The table below lists the maximum zone-centre phonon frequency without LO shift, elastic constant C13 and elastic constant C12 of 13 crystals of space group R3m, all calculated with PET-MAD-S 1.6 in UPET.

```
crystal	max. phonon at Γ, no LO shift (cm⁻¹)	C13 (GPa)	C12 (GPa)
K4BeAsP	837.30	9	13
ZnSnSbAs	227.35	26	29
BeSnAs2	456.65	29	33
CuAgBr2	171.65	33	34
Zn4CdTeSe4	232.98	33	35
CdPb3Te2Se2	147.16	34	36
AlIn6P7	438.31	38	46
LiSbS2	355.71	12	58
Ga2CS	645.82	35	61
Hg2AsF	212.54	20	64
TiMoSiC	629.14	132	100
MgRuP2	436.65	54	106
TiWGeC	645.86	90	112
```

Of all the entries, TiMoSiC comes out with the highest elastic constant C13 (132 GPa) and K4BeAsP with the lowest elastic constant C13 (9 GPa). On the whole, crystals with a higher elastic constant C12 also have a higher elastic constant C13, though the trend is not strict. One exception is LiSbS2 against CuAgBr2: LiSbS2 has the higher elastic constant C12 (58 GPa against 34 GPa), yet its elastic constant C13 is lower, at 12 GPa compared with 33 GPa. Averaged over the 3 entries that contain carbon, the elastic constant C13 comes to 86 GPa, against 29 GPa for the remaining crystals.